We calculate the lattice parameter a and density of 13 crystals of space group P3m1 that contain sulfur with PBE+D3(BJ), using VASP 6.6.1, and collect the values in the table below. Unlike the other values, the mean atomic mass follows from the formula and requires no calculation.

```
crystal         a (Å)  mean atomic mass (u)  density (g/cm³)
TiMoTeS3         3.25                  61.3            5.299
TaWSeS3          3.26                  90.0            7.984
ZrWSe2S2         3.40                  82.9            6.675
VMoTe3S          3.42                  93.6            7.043
CdSiS3           3.46                  47.3            4.129
V2Sn2SeS7        3.49                  53.6            4.468
TaSnS4           3.50                  71.3            5.711
Hf2TaSeS5        3.53                  86.4            6.867
Zr5Se9S          3.73                  79.9            5.510
Ga5In3Te2Se2S4   3.86                  77.2            4.952
Al8Te4Se3S       3.88                  62.2            3.831
Bi5SbS6          4.07                 113.3            7.141
CdHgSeS          4.26                 106.0            6.441
```

The density ranges from 3.831 g/cm³ for Al8Te4Se3S to 7.984 g/cm³ for TaWSeS3. In most cases, a crystal with a higher mean atomic mass also has a higher density.

Compared with V2Sn2SeS7, Al8Te4Se3S has a higher mean atomic mass, 62.2 u against 53.6 u, but a density that is lower, 3.831 g/cm³ against 4.468 g/cm³. Density equals mean atomic mass over volume per atom. For Al8Te4Se3S the volume term is 27.0 Å³, for V2Sn2SeS7 it is 19.9 Å³, and this larger volume makes Al8Te4Se3S the less dense crystal despite its heavier atoms. For the crystals that contain tantalum, 3 in number, the mean density is 6.854 g/cm³, while the remaining crystals average 5.549 g/cm³.